**Crystals that contain oxygen, calculated net spin moment per atom, volume per atom and density**

This table holds calculated net spin moment per atom, volume per atom and density for 16 crystals that contain oxygen. The method is vdW-DF-C09, and the program is SIESTA.

| crystal | net moment per atom (μB) | volume per atom (Å³) | density (g/cm³) |
|---|---|---|---|
| VMnB2O6 (R-3) | 0.600 | 8.913 | 4.16 |
| FeNi2O3 (P-3m1) | 1.134 | 9.072 | 6.75 |
| MgCr2O4 (Cmcm) | 0.000 | 9.202 | 4.96 |
| MgFe2O4 (Cmcm) | 0.000 | 9.398 | 5.05 |
| LiCo3O6 (C2/m) | 0.200 | 9.598 | 4.84 |
| CaFeCO2 (P4/mmm) | 0.312 | 10.865 | 4.28 |
| SrFeO3 (cubic perovskite) | 0.691 | 10.931 | 5.82 |
| SrFeCO2 (P4/mmm) | 0.337 | 11.530 | 5.40 |
| MnFeBi2O6 (R-3) | 0.702 | 11.587 | 8.95 |
| FePbCO2 (P4/mmm) | 0.316 | 11.631 | 8.77 |
| LiFeAs2O7 (C2) | 0.455 | 11.770 | 4.16 |
| CrCdO2 (P4/mmm) | 0.799 | 11.882 | 6.86 |
| TiFeBi2O6 (R-3) | 0.403 | 12.124 | 8.46 |
| CaIr2O6 (P-31m) | 0.208 | 12.510 | 7.68 |
| Sr2HfRuO6 (C2/m) | 0.192 | 12.786 | 7.15 |
| Sr3VO4 (Pm-3m) | 0.000 | 15.194 | 5.16 |

The net spin moment per atom of SrFeO3 (0.691 μB) is close to that of MnFeBi2O6 (0.702 μB). Their densities, 5.82 g/cm³ and 8.95 g/cm³, are not. The density does not follow the net spin moment per atom in any clear way.